The following values of substitution energy and distance to the site's neighbours were calculated for 13 point defects in crystals that contain mercury with r2SCAN, using VASP.

```
crystal    crystal structure                      defect  substitution energy (eV)  mean distance to neighbours (Å)
Cu2HgSnS4              I-42m  Ge-doped, cell of 32 atoms                     0.122                             2.27
HgS              zinc blende  Pt-doped, cell of 32 atoms                     1.393                             2.35
MgHgSe2               P6_3mc  Br-doped, cell of 32 atoms                     0.374                             2.95
CdHgS2                   R3m  Al-doped, cell of 28 atoms                    -1.920                             2.28
Hg3TeS2                 P3m1  In-doped, cell of 24 atoms                    -0.768                             2.62
HgPt3             Cu3Au type  Zn-doped, cell of 32 atoms                    -1.527                             2.78
ZnHgS2                   R3m  Cu-doped, cell of 28 atoms                     1.808                             2.33
InHgAsSe                 R3m  Cd-doped, cell of 28 atoms                     1.042                             2.64
ZnHgSe2                 P3m1  Bi-doped, cell of 32 atoms                     1.863                             2.75
CaHgGeSb2              P-6m2  Na-doped, cell of 30 atoms                     1.076                             3.63
Hg2TeSe                  R3m  Cu-doped, cell of 28 atoms                     0.182                             2.48
CaHg               CsCl type  Ag-doped, cell of 32 atoms                     0.668                             3.25
ZnHgTeS                 Pmm2  As-doped, cell of 32 atoms                     0.887                             2.48
```

No consistent relation between the substitution energy and the distance to the site's neighbours is apparent here. At 1.863 eV, the substitution energy of Bi-doped ZnHgSe2 is the highest in the set. That of Al-doped CdHgS2, -1.920 eV, is the lowest.